We calculate the distance to the site's neighbours and change in volume per atom of 10 point defects in crystals that contain sulfur with r2SCAN, using GPAW 26.7.0, and collect the results in the table below.

| crystal | crystal structure | defect | mean distance to neighbours (Å) | change in volume (%) |
|---|---|---|---|---|
| CuInS2 | I-42d | 25% Mo | 2.295 | 4.233 |
| TaNbS8 | P422 | 6.25% Se | 2.308 | 1.029 |
| Ga2HgS4 | I-4 | In-doped, cell of 35 atoms | 2.564 | 1.336 |
| Zn3SeS2 | Cm | 25% Sb | 2.600 | 5.907 |
| Li2S | antifluorite | 12.5% Cl | 2.638 | 0.958 |
| Ag2GeTeS2 | Imm2 | 25% Cd | 2.642 | 2.050 |
| YTlS2 | R-3m | 25% Sn | 2.718 | -0.586 |
| SnSeS | C2 | Sb-doped, cell of 24 atoms | 2.727 | 0.371 |
| PbS | rock salt | 25% Au | 2.956 | -1.894 |
| Pb3TeS2 | P-3m1 | As-doped, cell of 24 atoms | 3.025 | -2.592 |

You can see a tendency for the distance to the site's neighbours to be smaller where the change in volume per atom is larger. Zn3SeS2 with 25% Sb does not fit this tendency: its change in volume per atom is larger than that of TaNbS8 with 6.25% Se (5.907 % against 1.029 %), yet its distance to the site's neighbours is larger, 2.600 Å against 2.308 Å. The change in volume per atom ranges from -2.592 % for As-doped Pb3TeS2 up to 5.907 % for Zn3SeS2 with 25% Sb.